**A table of point defects in crystals that contain sulfur and their maximum atomic spin moment and maximum gap near the Fermi level**

Below are calculated maximum atomic spin moment and maximum gap near the Fermi level for 11 point defects in crystals that contain sulfur. The calculations used HSE06@PBE and ran in GPAW. A separate method, PBEsol, was used earlier to relax the crystal structures.

```json
[
  {"crystal": "W2MoSe3S3", "crystal structure": "–", "defect": "Br-doped, sheet, cell of 27 atoms", "max. spin moment of an atom (μB)": 0.33, "max. gap near the Fermi level (eV)": 1.260},
  {"crystal": "BaB2S4", "crystal structure": "Cc", "defect": "B vacancy (3-fold site), cell of 27 atoms", "max. spin moment of an atom (μB)": 0.27, "max. gap near the Fermi level (eV)": 1.423},
  {"crystal": "Se3S", "crystal structure": "P3_121", "defect": "I-doped, cell of 36 atoms", "max. spin moment of an atom (μB)": 0.26, "max. gap near the Fermi level (eV)": 0.999},
  {"crystal": "Zn2SeS", "crystal structure": "R3m", "defect": "Sb-doped, cell of 28 atoms", "max. spin moment of an atom (μB)": 0.25, "max. gap near the Fermi level (eV)": 1.291},
  {"crystal": "Zn4CdSe4S", "crystal structure": "R3m", "defect": "Sb-doped, cell of 30 atoms", "max. spin moment of an atom (μB)": 0.23, "max. gap near the Fermi level (eV)": 0.969},
  {"crystal": "Sr2SnS4", "crystal structure": "Ama2", "defect": "6.25% Cl", "max. spin moment of an atom (μB)": 0.19, "max. gap near the Fermi level (eV)": 1.320},
  {"crystal": "Li3PSe2S2", "crystal structure": "C2", "defect": "Li vacancy (site 1 of 2), cell of 31 atoms", "max. spin moment of an atom (μB)": 0.17, "max. gap near the Fermi level (eV)": 1.944},
  {"crystal": "LiHS", "crystal structure": "Ama2", "defect": "Pb-doped, cell of 48 atoms", "max. spin moment of an atom (μB)": 0.15, "max. gap near the Fermi level (eV)": 2.379},
  {"crystal": "GeSnS4", "crystal structure": "I-4", "defect": "Bi-doped, cell of 30 atoms", "max. spin moment of an atom (μB)": 0.11, "max. gap near the Fermi level (eV)": 1.425},
  {"crystal": "Al2PbS4", "crystal structure": "Cccm", "defect": "H interstitial, cell of 29 atoms", "max. spin moment of an atom (μB)": 0.11, "max. gap near the Fermi level (eV)": 1.978},
  {"crystal": "Al2SeS", "crystal structure": "–", "defect": "7.14% Cd, sheet", "max. spin moment of an atom (μB)": 0.10, "max. gap near the Fermi level (eV)": 1.653}
]
```

Br-doped W2MoSe3S3 has the largest maximum atomic spin moment in the table, at 0.33 μB. Al2SeS with 7.14% Cd has the smallest, at 0.10 μB. There is a clear trend. A larger maximum atomic spin moment tends to come with a smaller maximum gap near the Fermi level. A few crystals may break it. Not every crystal fits. The B vacancy in BaB2S4 has a larger maximum atomic spin moment than Sb-doped Zn4CdSe4S, 0.27 μB against 0.23 μB. Yet its maximum gap near the Fermi level is larger, 1.423 eV against 0.969 eV.